**Calculated density of states near the Fermi level, work function and surface energy for films with (010) faces**

We calculate the density of states near the Fermi level, work function and surface energy of 18 films with (010) faces with PBEsol in GPAW 26.7.0 and collect the values in the table below.

```
crystal           crystal structure    film  DOS within 0.2 eV of the Fermi level (states/eV per atom)  work function (eV)  surface energy (J/m²)
HfTi4N5(010)                   Immm   4.3 Å                                                        0.6               2.715                  1.592
Zr4CN3(010)                    C2/m   4.9 Å                                                        0.5               3.121                  3.205
TaNb2C3(010)                   Immm   4.4 Å                                                        0.4               3.445                  1.892
ZrNi(010)                      Cmcm   9.9 Å                                                        0.9               3.626                  1.748
Zr2HfAl3Ni3(010)               Amm2  17.7 Å                                                        0.6               3.766                  2.337
HfTiSi2(010)                 P2_1/m   9.2 Å                                                        0.5               3.790                  2.100
TaNb3O8(010)                   Cmmm  10.4 Å                                                        0.4               3.795                  1.082
CaSb2(010)                     Cmcm   6.4 Å                                                        0.8               4.009                  0.805
TiSi(010)                      Pnma   7.2 Å                                                        0.7               4.009                  2.171
Nb3V2N5(010)                   Amm2  14.3 Å                                                        0.4               4.021                  3.443
Zr2SiC(010)                  Pmc2_1   5.0 Å                                                        0.8               4.101                  2.230
NbMo5(010)                     Cmmm   8.9 Å                                                        0.9               4.640                  2.997
TiTa(010)                      Cmmm  13.7 Å                                                        1.7               4.651                  2.280
TaNbP2(010)                    Pmm2   5.0 Å                                                        0.8               4.703                  3.077
PtGe(010)                      Pnma   5.5 Å                                                        0.5               4.771                  1.407
TiNiS2(010)                    Imm2  16.9 Å                                                        0.5               4.916                  1.516
PtIrSi2(010)                 P2_1/m   7.1 Å                                                        0.4               4.946                  2.179
NiPtW(010)                     Imm2   9.4 Å                                                        0.9               5.034                  3.356
```

Knowing the surface energy tells us little about the work function here. HfTi4N5(010) shows the smallest work function, 2.715 eV, and NiPtW(010) the largest, 5.034 eV.